# Films that contain carbon: electron affinity and ionisation energy

For 10 films that contain carbon, the table gives the electron affinity and ionisation energy as calculated with LDA. The calculations were run in SIESTA.

| crystal | crystal structure | film | electron affinity (eV) | ionisation energy (eV) |
|---|---|---|---|---|
| SiC(110) | zinc blende | 4.6 Å, H-capped | 2.84 | 5.412 |
| MgSnCS(11-20) | R3m | 3.8 Å | 4.50 | 5.396 |
| In2CO(11-20) | P-6m2 | 7.7 Å | 4.83 | 4.885 |
| SnC(110) | zinc blende | 5.3 Å, H-capped | 2.52 | 4.800 |
| Si3C(11-20) | P3m1 | 8.4 Å | 4.64 | 4.700 |
| GeSn2C(11-20) | P3m1 | 7.9 Å | 4.29 | 4.636 |
| VTlC2(11-20) | R3m | 5.2 Å | 4.55 | 4.603 |
| TaC(110) | zinc blende | 6.7 Å | 4.10 | 4.171 |
| Ti2C(110) | Fd-3m | 4.3 Å | 3.71 | 3.742 |
| Sc2SeC(11-20) | R3m | 5.6 Å | 2.66 | 3.555 |

SiC(110) has the highest ionisation energy in the table, 5.412 eV, and Sc2SeC(11-20) the lowest, 3.555 eV. In this table, the ionisation energy and the electron affinity are not related in any clear way.